For 11 crystals that contain cadmium, the table gives the minimum direct gaps calculated with PBEsol+SOC in GPAW. Before these calculations, all structures were relaxed with PBEsol. No calculation is involved in the mean atomic mass, which is taken from the formula.

| crystal | structure | minimum direct gap (eV) | mean atomic mass (u) |
|---|---|---|---|
| ZnCd3Se4 | Pm | 0.473 | 89.8 |
| Cd2SeS | P3m1 | 0.542 | 84.0 |
| Cd4SeS3 | P3m1 | 0.562 | 78.1 |
| ZnCd3Se2S2 | Cmm2 | 0.748 | 78.1 |
| CaZn2CdO4 | Amm2 | 0.783 | 43.4 |
| MgCd3Se2S2 | Cmm2 | 1.092 | 72.9 |
| ZnCd3S4 | P-43m | 1.174 | 66.4 |
| BeCd3Se2S2 | Cmm2 | 1.218 | 71.0 |
| Mg2ZnCdS4 | Cm | 2.059 | 44.3 |
| CaMg2CdS4 | Cm | 2.516 | 41.2 |
| CdF2 | fluorite | 3.259 | 50.1 |

The largest minimum direct gap in the table belongs to CdF2 (3.259 eV), the smallest to ZnCd3Se4 (0.473 eV). Where the mean atomic mass is higher, the minimum direct gap tends to be smaller. Not every pair follows this. For BeCd3Se2S2, the mean atomic mass is higher than for CaZn2CdO4 (71.0 u against 43.4 u), but the minimum direct gap is larger (1.218 eV against 0.783 eV). A mean minimum direct gap of 0.772 eV is found for the 6 crystals that contain selenium, against 1.958 eV for the others.